Calculated minimum direct gap and effective electron mass of crystals that contain boron

Below are 12 crystals that contain boron. The minimum direct gap and effective electron mass in the table come from r2SCAN+SOC calculations run in the unnamed plane-wave code.

| crystal | structure | minimum direct gap (eV) | electron mass (mₑ) |
|---|---|---|---|
| BN | wurtzite | 8.99 | 0.41 |
| GaCu2BSe4 | I-4 | 1.26 | 0.13 |
| ScBN2 | R3m | 3.02 | 1.39 |
| K2GaBO4 | F-43m | 4.22 | 0.44 |
| K2ScBO4 | F-43m | 3.62 | 0.47 |
| K2InBO4 | F-43m | 2.69 | 0.41 |
| YB3O6 | Ibam | 5.87 | 0.98 |
| ScIn2BN4 | P3m1 | 0.95 | 0.21 |
| B3SbAsP | P3m1 | 1.56 | 0.32 |
| InCu2BSe4 | I-4 | 0.91 | 0.11 |
| InBN2 | R3m | 1.16 | 0.19 |
| AlCu2BSe4 | I-4 | 1.80 | 0.16 |

There is a tendency for the effective electron mass to be larger where the minimum direct gap is larger. The trend breaks for BN and ScBN2. Although BN has the larger minimum direct gap of the two (8.99 eV and 3.02 eV), its effective electron mass is smaller, at 0.41 mₑ against 1.39 mₑ.